All electron affinity and ionisation energy values for the 16 films with (11-20) faces below were calculated in VASP at the PBEsol+D3(BJ) level. The crystal structures used here had been relaxed beforehand with PBE.

```
crystal,crystal structure,film,electron affinity (eV),ionisation energy (eV)
CdZnS2(11-20),R3m,8.0 Å,4.2,6.07
MgZnSe2(11-20),P3m1,8.3 Å,3.8,6.07
Cd2SeS(11-20),P3m1,6.4 Å,4.2,5.98
ZnCdO2(11-20),P3m1,5.2 Å,4.7,5.86
CdSnP2(11-20),R3m,4.2 Å,4.2,5.56
ZnCdTe2(11-20),R3m,9.0 Å,3.9,5.33
Al2InN3(11-20),P3m1,9.8 Å,4.2,5.28
Ga5As2P3(11-20),R3m,7.9 Å,4.1,5.21
AlInAs2(11-20),R3m,8.4 Å,4.0,5.20
Hg5Te3Se2(11-20),R3m,9.2 Å,4.5,5.16
Al2InP2N(11-20),P3m1,5.6 Å,4.5,5.15
Ga2BiAs(11-20),P3m1,6.5 Å,4.4,4.68
Ca2TeSe(11-20),R-3m,8.7 Å,2.7,4.53
Bi(11-20),R-3m,6.9 Å,4.3,4.49
Al2CS(11-20),R3m,5.2 Å,4.4,4.46
K2Ge2CS(11-20),P3m1,7.0 Å,1.3,1.60
```

At one end of the range stands ZnCdO2(11-20), whose electron affinity of 4.7 eV is the largest in the table, and at the other end K2Ge2CS(11-20), with 1.3 eV. The electron affinity and the ionisation energy show no clear relation to each other in this table.